The table gives minimum optical phonon frequency and band gap for 14 crystals of space group Cm, calculated with PBEsol in the unnamed code.

```
crystal      min. optical phonon at Γ (cm⁻¹)  band gap (eV)
Si7Ge4Sn                                  52          0.000
SnC7                                      65          0.000
TaNbP2                                   135          0.000
Al2In3SbN4                                64          0.000
Al2In3SbAs4                               45          0.250
Ga4SbP3                                   52          0.281
Si5Ge3                                    76          0.374
Al2In3SbP4                                55          0.760
AlIn3P4                                   52          1.129
MgZn2Te3                                  37          1.274
Sc2AlIn2N5                               120          1.830
AlGa2BiO6                                 67          2.072
LaScTa2O8                                 65          3.405
BaZr2PbO6                                −29          3.432
```

- No clear link between minimum optical phonon frequency and band gap appears here.
- Averaged over the 3 crystals that contain oxygen, the minimum optical phonon frequency is 34 cm⁻¹, against 68 cm⁻¹ for the rest.
- TaNbP2 has the highest minimum optical phonon frequency in the table, 135 cm⁻¹. The lowest belongs to BaZr2PbO6, with −29 cm⁻¹.
- The minimum optical phonon frequency falls at every step of Al2In3SbN4 64 cm⁻¹, Al2In3SbP4 55 cm⁻¹, Al2In3SbAs4 45 cm⁻¹, where a single element is replaced by the next one down its group.

As usual, negative values in the phonon table mark imaginary frequencies, so the structure is not stable in its present form.